VASP 6.6.1 calculations with r2SCAN+rVV10 give the density, mean nearest-neighbour distance and band gap of the 9 crystals of space group Cmm2 listed here.

```
crystal     density (g/cm³)  mean nearest-neighbour distance (Å)  band gap (eV)
AlBN2                 2.350                                1.533            2.8
B2PN                  2.147                                1.558            1.0
InBN2                 4.610                                1.593            0.3
ScBN2                 2.600                                1.600            0.0
BSbN2                 5.441                                1.611            0.0
Al2Ga2Sb3P            4.614                                2.506            0.5
YScAg2S4              4.888                                2.586            1.2
TaWMo2Si8             7.950                                2.610            0.0
In8Te6SeS             6.009                                2.899            0.0
```

TaWMo2Si8 has the highest density (7.950 g/cm³), B2PN the lowest (2.147 g/cm³). Where the density is higher, the mean nearest-neighbour distance is usually larger too.

One departure: AlBN2 exceeds B2PN in density (2.350 g/cm³ against 2.147 g/cm³), while its mean nearest-neighbour distance of 1.533 Å is smaller than the 1.558 Å of B2PN. The mean density is 3.430 g/cm³ for the 5 crystals that contain boron and 5.865 g/cm³ for all others.

These calculations leave open whether all crystals can be made, and some are known only on paper.